**Table of electron affinity, minimum direct gap and ionisation energy for films with (11-20) faces**

Here is what I got for 12 films with (11-20) faces. The table lists their electron affinity, minimum direct gap and ionisation energy, all calculated with PBE in GPAW 26.7.0.

| crystal | crystal structure | film | electron affinity (eV) | minimum direct gap (eV) | ionisation energy (eV) |
|---|---|---|---|---|---|
| GeSn3(11-20) | P3m1 | 9.1 Å, H-capped | 4.128 | 0.60 | 4.726 |
| SrCaTeS(11-20) | R3m | 8.8 Å | 2.379 | 2.01 | 4.392 |
| GaAlP2(11-20) | P3m1 | 3.8 Å | 3.776 | 2.24 | 5.894 |
| ScInN2(11-20) | – | 7 Å, Sc at the surface | 3.296 | 1.45 | 4.626 |
| Ga2InSb2As(11-20) | P3m1 | 8.8 Å | 3.950 | 0.76 | 4.711 |
| KBrO3(11-20) | R3m | 9.1 Å | 2.302 | 4.27 | 6.549 |
| GaAlAs2(11-20) | P3m1 | 8.1 Å | 3.770 | 1.68 | 5.349 |
| PbSnS2(11-20) | R-3m | 8.4 Å | 3.421 | 1.25 | 4.549 |
| Zn2CdO3(11-20) | P3m1 | 10.1 Å | 4.965 | 0.79 | 5.753 |
| CuAgBr2(11-20) | R3m | 4.2 Å | 3.706 | 1.31 | 5.017 |
| ScAlAs2(11-20) | R-3m | 3.8 Å | 3.921 | 1.07 | 4.811 |
| HgCdTe2(11-20) | R3m | 4.7 Å | 3.663 | 1.58 | 5.242 |

Crystals with a larger minimum direct gap mostly have a smaller electron affinity, though not in every case. I'd point to GaAlP2(11-20) and ScInN2(11-20) as one exception. The minimum direct gap is 2.24 eV for GaAlP2(11-20) and 1.45 eV for ScInN2(11-20), while the electron affinity is 3.776 eV for GaAlP2(11-20) and 3.296 eV for ScInN2(11-20), so the electron affinity of GaAlP2(11-20) is larger despite its larger minimum direct gap.

A further case is GaAlAs2(11-20) against PbSnS2(11-20). Although GaAlAs2(11-20) has the larger minimum direct gap (1.68 eV vs. 1.25 eV), the electron affinity of GaAlAs2(11-20) is larger than that of PbSnS2(11-20), 3.770 eV vs. 3.421 eV. The minimum direct gap ranges from 0.60 eV for GeSn3(11-20) up to 4.27 eV for KBrO3(11-20).